Below are the volume per atom and formation energy of 12 crystals that contain cobalt. None of these numbers comes from experiment. They were all calculated in VASP at the r2SCAN level.

| crystal | structure | volume per atom (Å³) | formation energy (eV/atom) |
|---|---|---|---|
| CoW | CsCl type | 13.49 | 0.27 |
| CoPt2W2Si4 | P3m1 | 15.77 | 0.02 |
| Al6CoAg | P-6m2 | 15.57 | −0.01 |
| TiCo2 | cubic Laves | 11.86 | −0.15 |
| Ti3Co2Cu | P4/mmm | 13.33 | −0.21 |
| CoNi2B3 | Cmcm | 7.80 | −0.26 |
| Al2Co | P4/mmm | 14.58 | −0.39 |
| Ti2CoPd | Pmma | 14.27 | −0.40 |
| Th3Co3Sn2Pb | Amm2 | 21.37 | −0.40 |
| Al8CoNi3 | Pm-3m | 14.85 | −0.40 |
| Co2NiSi6 | I4/mmm | 12.59 | −0.43 |
| Co3IrSi8 | Cmmm | 13.17 | −0.43 |

In this table, knowing the volume per atom of a crystal tells you little about its formation energy. The two are not clearly linked. Compare two groups. Group one: the 3 crystals that contain nickel, with a mean volume per atom of 11.75 Å³. Group two: the rest, with 14.82 Å³.